### Overview of the calculated work function and surface energy of films that contain platinum

For 12 films that contain platinum, the work function and surface energy were calculated with PBEsol. The calculations were performed with VASP 6.6.1, and the results are collected in the table.

| crystal | crystal structure | film | work function (eV) | surface energy (J/m²) |
|---|---|---|---|---|
| NiPtW(010) | Imm2 | 5.6 Å | 4.97 | 3.4 |
| PtMo(001) | Pmma | 14.7 Å | 5.24 | 2.5 |
| VPt3(100) | I4/mmm | 3.8 Å | 5.47 | 2.5 |
| Al2CoPt(010) | Pmc2_1 | 15.5 Å | 4.89 | 2.2 |
| Pd2Pt3(10-11) | R-3m | 4.8 Å | 5.57 | 2.1 |
| Cu4Pt(001) | Immm | 19.5 Å | 4.52 | 2.0 |
| CuAu2Pt3(100) | C2/m | 4.2 Å | 5.53 | 1.9 |
| Al3Ni2Pt(100) | Cmmm | 8.3 Å | 4.83 | 1.6 |
| YPt(010) | Pnma | 4.5 Å | 3.56 | 1.5 |
| PtPb(11-20) | NiAs type | 8.6 Å | 4.34 | 0.9 |
| Ga4Pt(110) | Ccce | 7.6 Å | 4.27 | 0.8 |
| PdPtTe4(010) | P2_1/c | 13.5 Å | 4.61 | 0.4 |

In general, a higher surface energy is accompanied by a larger work function. One deviation from the trend is found when NiPtW(010) is compared with Pd2Pt3(10-11): with a higher surface energy (3.4 J/m² against 2.1 J/m²), NiPtW(010) nevertheless has a work function that is smaller (4.97 eV against 5.57 eV). The tendency is also not followed by Al2CoPt(010) and CuAu2Pt3(100). A higher surface energy is computed for Al2CoPt(010) (2.2 J/m²) than for CuAu2Pt3(100) (1.9 J/m²), whereas the work function of Al2CoPt(010), 4.89 eV, is smaller than that of CuAu2Pt3(100), 5.53 eV. The work function is largest for Pd2Pt3(10-11) (5.57 eV) and smallest for YPt(010) (3.56 eV).